### Density of states near the Fermi level, change in volume per atom and distance to the site's neighbours of point defects in crystals that contain silicon

For 15 point defects in crystals that contain silicon, the density of states near the Fermi level, change in volume per atom and distance to the site's neighbours were calculated with r2SCAN using VASP. The results are collected in the following table.

```
crystal,crystal structure,defect,DOS within 0.4 eV of the Fermi level (states/eV per atom),change in volume (%),mean distance to neighbours (Å)
Si5C,P2/m,"O-doped, cell of 24 atoms",0.07,4.487,1.48
ZrNb3Si2C6,P3m1,4.17% N,0.26,-0.537,1.79
Si2GeSnC2,I-4m2,"As-doped, cell of 30 atoms",0.10,-1.862,2.00
MoSi4C5,P3m1,20% N,0.30,-2.369,2.02
MoSiC2,P-4m2,"In-doped, cell of 32 atoms",0.57,1.214,2.22
SnGeSiC,P6_3mc,"Ga-doped, cell of 32 atoms",0.08,-0.040,2.40
SiGeSn,P3m1,12.5% Ga,0.11,-2.184,2.44
Mo5Si3,I4/mcm,10% V,0.58,-1.282,2.50
SiGe3Sn2,P3m1,"In-doped, cell of 24 atoms",0.14,-0.212,2.59
WSi2,I4/mmm,"Ni-doped, cell of 27 atoms",0.15,-0.556,2.59
PdPtSi2,Pmc2_1,6.25% Ge,0.25,0.583,2.65
ZrTiSi2,Pmc2_1,25% Hf,0.34,-0.618,2.71
TaSi2,P6_222,11.1% Hf,0.27,1.033,2.73
V3Si,Pm-3n,"Mo-doped, cell of 32 atoms",1.15,0.552,2.75
Ti7Nb3Si6,P-62m,"Hf-doped, cell of 32 atoms",0.74,0.776,3.05
```

The crystals O-doped Si5C and MoSi4C5 with 20% N mark the two ends of the range in change in volume per atom, with 4.487 % and -2.369 %, respectively. Comparing the columns for change in volume per atom and distance to the site's neighbours reveals no consistent trend.